# Crystals that contain hafnium: minimum direct gaps

We calculated the minimum direct gaps for 6 crystals that contain hafnium, using AM05 in Elk, and collected the results in the table that follows. All crystal structures had been relaxed with PBE before these calculations were run. The mean atomic mass column is different from the others, since it comes straight from the formula rather than from any calculation.

| crystal | structure | mean atomic mass (u) | minimum direct gap (eV) |
|---|---|---|---|
| HfC | P6_3mc | 95.3 | 0.82 |
| HfPbO3 | cubic perovskite | 86.7 | 2.44 |
| HfO2 | fluorite | 70.2 | 3.69 |
| HfTiS4 | P-4m2 | 59.1 | 0.30 |
| ZrHfO4 | P-4m2 | 55.6 | 4.28 |
| HfSiO4 | F-43m | 45.1 | 5.06 |

If you run down the column, HfSiO4 has the largest minimum direct gap at 5.06 eV, and HfTiS4 has the smallest at 0.30 eV. If you sort by minimum direct gap, the mean atomic masses tend to drop as you go, so a larger minimum direct gap mostly goes with a lower mean atomic mass. An exception is HfPbO3: its minimum direct gap is larger than that of HfTiS4 (2.44 eV against 0.30 eV), yet its mean atomic mass is higher (86.7 u against 59.1 u).